## Crystals of space group P3m1: calculated mean nearest-neighbour distance, density, Poisson's ratio and Young's modulus

Consider the 13 crystals of space group P3m1 in the table below, whose mean nearest-neighbour distance, density, Poisson's ratio and Young's modulus have been obtained from PET-OMAD-S calculations run in UPET.

```
crystal	mean nearest-neighbour distance (Å)	density (g/cm³)	Poisson's ratio	Young's modulus (GPa)
MgZnBeTe3	2.5557	4.821	0.31	52.00
Hg4Te2SeS	2.6751	7.889	0.38	33.01
Al2Ga4P3N3	2.0631	4.289	0.29	142.69
CaAlSiH	2.0887	2.387	0.22	93.40
Ga2In4Sb3P3	2.5589	5.260	0.30	64.65
Lu2Au2GeSn	2.7698	12.420	0.32	99.84
In3SbAs2	2.6662	5.624	0.30	56.56
Zn2HgTeSe2	2.4932	6.500	0.33	53.24
AlCuAg	2.5880	7.538	0.30	133.36
CuAgPdSb	2.6480	9.561	0.44	35.65
NbW2CN2	2.1643	13.325	0.28	451.51
Zn2TeS	2.4218	5.136	0.31	68.18
AlGa3SbAs3	2.4774	5.007	0.27	82.68
```

The Young's modulus ranges from 33.01 GPa for Hg4Te2SeS up to 451.51 GPa for NbW2CN2. If we order the crystals by Poisson's ratio, the Young's modulus mostly decreases along the list, so a higher Poisson's ratio tends to come with a lower Young's modulus. A case that runs against it is Lu2Au2GeSn, whose Poisson's ratio of 0.32 exceeds the 0.30 of Ga2In4Sb3P3, while its Young's modulus of 99.84 GPa is higher than the value for Ga2In4Sb3P3, 64.65 GPa.